This table gives calculated volume per atom and net spin moment per atom for 17 crystals that contain iron. The calculations used PBE and were run in VASP 6.6.1. The mean atomic mass is not a calculated result. It follows from the formula.

\begin{tabular}{lrrr}
\hline
crystal & mean atomic mass (u) & volume per atom (Å³) & net moment per atom (μB) \\
\hline
LuFe10Si2 (Immm) & 60.74 & 12.44 & 1.547 \\
FeCoNiPt (R3m) & 92.14 & 12.64 & 1.334 \\
ScNbFe4 (F-43m) & 60.21 & 13.60 & 0.962 \\
V2Fe3Co6W (R3m) & 67.24 & 11.42 & 0.615 \\
Ba2SrCdFe2O6 (C2/m) & 56.86 & 15.78 & 0.560 \\
YAl3Fe2 (P6/mmm) & 46.92 & 16.29 & 0.484 \\
TiFeBi2O6 (Amm2) & 61.77 & 15.65 & 0.400 \\
La4Fe7Si6 (Im-3m) & 65.59 & 17.43 & 0.238 \\
AlFe2W (Heusler) & 80.63 & 12.53 & 0.223 \\
ZrFeC4 (I4/mmm) & 32.52 & 8.97 & 0.099 \\
ScAl10Fe2 (Cmcm) & 32.81 & 15.26 & 0.000 \\
V4AlFe (P4/mcc) & 47.77 & 13.80 & 0.000 \\
Hf2Fe3Tc (P6\_3/mmc) & 103.59 & 14.70 & 0.000 \\
Fe2ReSi7 (Cmcm) & 49.45 & 13.38 & 0.000 \\
Al7Fe3Ge3 (P6\_3/mmc) & 44.18 & 14.40 & 0.000 \\
Lu2FeC4 (Ibam) & 64.83 & 12.16 & 0.000 \\
LaGaFe2Sn2 (P2\_1/m) & 92.96 & 19.79 & 0.000 \\
\hline
\end{tabular}

Knowing the net spin moment per atom of a crystal in this table says little about its volume per atom.